A table of density, band gap and volume per atom for crystals of space group C2/m that contain sulfur

For 16 crystals of space group C2/m that contain sulfur the table gives density, band gap and volume per atom, each value calculated at the PBE level with GPAW.

| crystal | density (g/cm³) | band gap (eV) | volume per atom (Å³) |
|---|---|---|---|
| Pb2SeS | 7.7 | 0.405 | 28.43 |
| Zr2HfSnS8 | 4.2 | 0.000 | 24.05 |
| Ge6SeS5 | 4.6 | 0.000 | 20.43 |
| Pb5SeS4 | 7.5 | 0.419 | 27.56 |
| LiPS3 | 2.0 | 1.741 | 21.97 |
| Ge8Se5S3 | 5.2 | 0.000 | 21.55 |
| Pb6Se5S | 7.9 | 0.384 | 29.43 |
| Sn8Se5S3 | 5.6 | 0.000 | 26.58 |
| Pb8Se5S3 | 7.7 | 0.373 | 28.80 |
| Ge3Sn2S5 | 4.6 | 0.000 | 22.08 |
| HfTi3S2O6 | 5.1 | 0.302 | 13.09 |
| Na2LiBi3S6 | 5.1 | 1.405 | 23.56 |
| BiS2 | 5.9 | 1.128 | 25.56 |
| Ba2BiSbS6 | 4.8 | 0.000 | 27.68 |
| Ge5Se3S2 | 5.1 | 0.000 | 21.52 |
| V2NiS4 | 4.6 | 0.000 | 14.86 |

Looking across the table, a larger volume per atom tends to come with a higher density. An exception is Zr2HfSnS8: its volume per atom is larger than that of HfTi3S2O6 (24.05 Å³ against 13.09 Å³), yet its density is lower (4.2 g/cm³ against 5.1 g/cm³). So the density is the mean atomic mass divided by the volume per atom, and with u and Å³ as units the conversion to g/cm³ is a factor of 1.6605. In Ge8Se5S3 5.2 g/cm³, Sn8Se5S3 5.6 g/cm³, Pb8Se5S3 7.7 g/cm³, one element steps down its group while the rest stay put, and each step raises the density. Averaged over the 4 crystals that contain lead, the density is 7.7 g/cm³. For the remaining ones it is 4.7 g/cm³.